The 12 crystals of space group P-6m2 that contain antimony below are listed with their elastic constant C13 and formation energy, computed by PET-OMat-S in UPET.

```
crystal,C13 (GPa),formation energy (eV/atom)
Mn2CdSb,38,0.297
Mn2PbSb,36,0.174
Cu2BiSb,57,0.080
V6BiSb,64,0.046
Ag3Au3Sb2,85,0.009
Co2SbP,121,-0.218
Ni2SbAs,95,-0.243
Ti6GaSb,73,-0.330
Sc2AlSb3,51,-0.493
ScTaSbP,92,-0.747
TaSbS2,30,-0.767
Sr2AgAuSb2,23,-0.810
```

Mn2CdSb has the highest formation energy in the table, 0.297 eV/atom. The lowest is that of Sr2AgAuSb2, -0.810 eV/atom. No trend linking formation energy to elastic constant C13 is evident in the data.